Listed here are the formation energy and volume per atom of 6 crystals that contain zirconium, each value calculated with SevenNet-l3i5 in SevenNet.

```
crystal              formation energy (eV/atom)  volume per atom (Å³)
Ba2CaZrHf2O9 (Amm2)                      -3.286                14.733
Zr2HfGeO8 (Pm)                           -2.834                19.986
Zr2N2O (C2/m)                            -2.024                12.525
ZrSiGe2O6 (P4/mmm)                       -1.774                12.116
Zr2NbN3 (P-3m1)                          -1.454                11.825
ZrAlN2 (P-3m1)                           -1.019                10.912
```

I find that a higher formation energy usually goes with a smaller volume per atom here. I note Zr2HfGeO8 and Ba2CaZrHf2O9 as one departure from the rule. The formation energy of Zr2HfGeO8 (-2.834 eV/atom) is higher than that of Ba2CaZrHf2O9 (-3.286 eV/atom), and still its volume per atom, 19.986 Å³, is larger than 14.733 Å³.